**Distance to the site's neighbours and substitution energy of point defects in crystals that contain boron**

The table lists 11 point defects in crystals that contain boron with their distance to the site's neighbours and substitution energy. All values come from PET-OMat-S calculations run in UPET.

```
crystal  crystal structure                                                              defect  mean distance to neighbours (Å)  substitution energy (eV)
BN                  Cmc2_1  C-doped, +1% biaxial strain in the (11-20) plane, cell of 32 atoms                            1.580                      4.09
MgScB4                Pmmm                                          In-doped, cell of 24 atoms                            2.572                      1.90
FeCoB                 Fmmm                                          Cu-doped, cell of 36 atoms                            2.493                      0.99
BaBBiS4                P-1                                          In-doped, cell of 42 atoms                            2.468                      0.98
B2TeS2              I4_1md                                          Sn-doped, cell of 30 atoms                            2.539                      0.95
AlB2                P6/mmm                                          Zn-doped, cell of 54 atoms                            2.415                      0.88
Co2B                I4/mcm                                          Zn-doped, cell of 24 atoms                            2.500                      0.66
AlB2P3                P3m1                                          Si-doped, cell of 24 atoms                            2.257                      0.37
InBSb2               P-4m2                                          Ge-doped, cell of 32 atoms                            2.715                      0.34
GaBSb2                 R3m                                          Si-doped, cell of 28 atoms                            2.237                      0.04
RhBO3                 R-3c                                          Ru-doped, cell of 40 atoms                            2.048                      0.04
```

In the table, Ge-doped InBSb2 has the largest distance to the site's neighbours. That value is 2.715 Å. At the other end sits C-doped BN, with 1.580 Å. Now compare the distance to the site's neighbours with the substitution energy. In this table there is no clear relation between them.